In the table that follows, 6 crystals of space group P-3m1 are listed together with their minimum direct gaps, as calculated with TPSS in Quantum ESPRESSO 7.5. All calculations were performed on structures that had been relaxed with PBE beforehand. The column of mean atomic masses is derived from the formulae and does not depend on the calculations.

```
crystal	minimum direct gap (eV)	mean atomic mass (u)
K2PtC2	1.0	59.46
Na2PtC2	0.4	53.02
Ca2MgF6	7.3	24.27
Ba2MgF6	6.1	45.88
Ba2SrZr3O9	3.6	52.00
Rb2PtC2	1.1	78.01
```

As a rule, though not without exceptions, the crystals with the larger minimum direct gaps are those with the lower mean atomic masses. Comparison of Rb2PtC2 with Na2PtC2 shows a departure from this pattern. The minimum direct gap of Rb2PtC2 is larger (1.1 eV compared with 0.4 eV), whereas its mean atomic mass is higher (78.01 u compared with 53.02 u).